The table lists the band gaps of 8 crystals of space group Pmmm that contain oxygen, calculated with vdW-DF-C09 in SIESTA. Before the calculations reported here, each structure was relaxed using r2SCAN. Mean atomic masses are derived from the formulas, not from the calculations.

| crystal | band gap (eV) | mean atomic mass (u) |
|---|---|---|
| Zr3HfO8 | 3.4 | 48 |
| BaSrHfTiO6 | 2.3 | 55 |
| HfTi3O8 | 1.8 | 38 |
| HfSn3O8 | 1.4 | 55 |
| Ti2SiSnO8 | 1.2 | 31 |
| NiCuO2 | 0.0 | 39 |
| HfNb3O8 | 0.0 | 49 |
| TaNbO4 | 0.0 | 56 |

No trend linking mean atomic mass to band gap is evident in the data. Averaged over the 5 crystals that contain hafnium, the band gap is 1.8 eV. The average over the others is 0.4 eV. Pair with matching mean atomic mass but differing band gap: HfSn3O8 (55 u, 1.4 eV) and TaNbO4 (56 u, 0.0 eV).